Given below are gap between filled and empty levels and maximum shift of a host atom of 13 point defects in crystals that contain hafnium, as calculated with PBE+D3(BJ) using the unnamed code.

```
crystal,crystal structure,defect,gap between filled and empty levels (eV),max. shift of a host atom (Å)
ZrHf2S6,C2/m,"Hf vacancy, cell of 26 atoms",0.97,0.9
ZrHfSn4Se4S8,Cm,"S vacancy (site 8 of 8), cell of 35 atoms",0.50,0.7
HfSnSe2S2,P3m1,"Hf interstitial, cell of 25 atoms",0.00,0.3
HfTe5,Cmcm,"Te vacancy (next to 1 Hf and 5 Te), cell of 35 atoms",0.00,0.3
Hf3Se5S,Cm,"Se vacancy (site 1 of 5), cell of 26 atoms",0.00,0.3
ZrHf4Ti3S16,P-3m1,"Li interstitial, cell of 25 atoms",0.00,0.2
HfS2,CdI2 type,"Hf interstitial, cell of 28 atoms",0.00,0.2
HfNCl,R-3m,"Li interstitial, +1.6% biaxial strain in the (0001) plane, cell of 25 atoms",0.00,0.1
HfBrN,Pmmn,"N-on-Br antisite, cell of 24 atoms",0.20,0.1
Hf3TiSe4S4,P3m1,"S-on-Se antisite (site 1 of 4), cell of 48 atoms",0.14,0.0
Hf2Se3S,P3m1,"S-on-Se antisite (site 3 of 3), cell of 24 atoms",0.39,0.0
Zr3HfSe7S,P3m1,"Hf-on-Zr antisite (site 1 of 3), cell of 36 atoms",0.16,0.0
HfSn2SeS5,P3m1,"Hf-on-Sn antisite (next to 6 S), cell of 36 atoms",0.22,0.0
```

A mean gap between filled and empty levels of 0.41 eV is found for the 4 crystals that contain zirconium, against 0.11 eV for the rest. No clear relation between the gap between filled and empty levels and the maximum shift of a host atom is seen in this table.